The table lists the densities of states near the Fermi level of 8 crystals of three elements, calculated with RPBE in GPAW. The crystal structures had been relaxed beforehand with PBE. The mean atomic mass is not a result of the calculations but follows directly from the chemical formula.

| crystal | structure | DOS within 0.2 eV of the Fermi level (states/eV per atom) | mean atomic mass (u) |
|---|---|---|---|
| Ti2Al3Co3 | P-4m2 | 1.0 | 44.18 |
| FeCoPd2 | Pmm2 | 0.9 | 81.90 |
| CrWN | P4/nmm | 0.5 | 83.28 |
| ZrVC2 | R-3m | 0.5 | 41.55 |
| Al4Co3Rh | Im-3m | 0.4 | 48.45 |
| Co2IrSi6 | Immm | 0.4 | 53.18 |
| Cu2BiCl | R3m | 0.2 | 92.88 |
| ZnCuH4 | Cmmm | 0.2 | 22.16 |

The mean atomic mass shows no systematic dependence on the density of states near the Fermi level among these crystals. For the 4 crystals that contain cobalt, the density of states near the Fermi level averages 0.7 states/eV per atom. The other crystals average 0.3 states/eV per atom.